**Calculated values: maximum atomic spin moment and maximum gap near the Fermi level of point defects in crystals that contain hafnium**

The table below lists the maximum atomic spin moment and maximum gap near the Fermi level of 7 point defects in crystals that contain hafnium, calculated with RPBE in SIESTA. For the relaxation of the structures, which was done first, PBEsol was used.

```
crystal     crystal structure                                      defect  max. spin moment of an atom (μB)  max. gap near the Fermi level (eV)
ZrHfO4                 P2_1/m                Hf vacancy, cell of 23 atoms                               1.0                                2.49
ZrHf2Sn3N8                 P1  Sn vacancy (site 3 of 3), cell of 27 atoms                               0.7                                0.82
HfTi3O8                 P-4m2                Hf vacancy, cell of 47 atoms                               0.7                                1.71
ZrHf2TiO8                C222                   N-doped, cell of 48 atoms                               0.7                                1.49
HfSiO4                   Cmmm                Si vacancy, cell of 23 atoms                               0.6                                2.64
ZrHfSi2O8               I-4m2                  Bi-doped, cell of 36 atoms                               0.3                                2.72
Hf3TiO8                 I-42m                  La-doped, cell of 24 atoms                               0.1                                3.28
```

Among these crystals, La-doped Hf3TiO8 shows the largest maximum gap near the Fermi level (3.28 eV), while the Sn vacancy in ZrHf2Sn3N8 shows the smallest (0.82 eV). In most cases, a crystal with a larger maximum gap near the Fermi level than another has the smaller maximum atomic spin moment of the two. Compared with the Sn vacancy in ZrHf2Sn3N8, the Hf vacancy in ZrHfO4 has a larger maximum gap near the Fermi level (2.49 eV versus 0.82 eV) but a larger maximum atomic spin moment (1.0 μB versus 0.7 μB), contrary to the general pattern.